## Calculated band gaps for crystals of space group I-42d

For 7 crystals of space group I-42d, the table gives band gaps. Everything in it was computed with PBEsol+D3(BJ) in GPAW. For the geometries, I used structures that had already been relaxed with r2SCAN, a different method. Mean atomic mass is just worked out from the formula, so it isn't a computed result like the other columns.

| crystal | band gap (eV) | mean atomic mass (u) |
|---|---|---|
| CdGeAs2 | 0.00 | 83.72 |
| Tl2GeTe | 0.00 | 152.25 |
| AlGaBi2 | 0.00 | 128.67 |
| ZnGeAs2 | 0.15 | 71.96 |
| GaAlAs2 | 1.21 | 61.64 |
| GaAlP2 | 1.49 | 39.66 |
| GaAlN2 | 2.95 | 31.18 |

The mean atomic mass and the band gap tend to move in opposite directions here. Where the mean atomic mass is higher, the band gap is usually smaller. Going down the group in GaAlN2 2.95 eV, GaAlP2 1.49 eV, GaAlAs2 1.21 eV, the band gap falls with each step.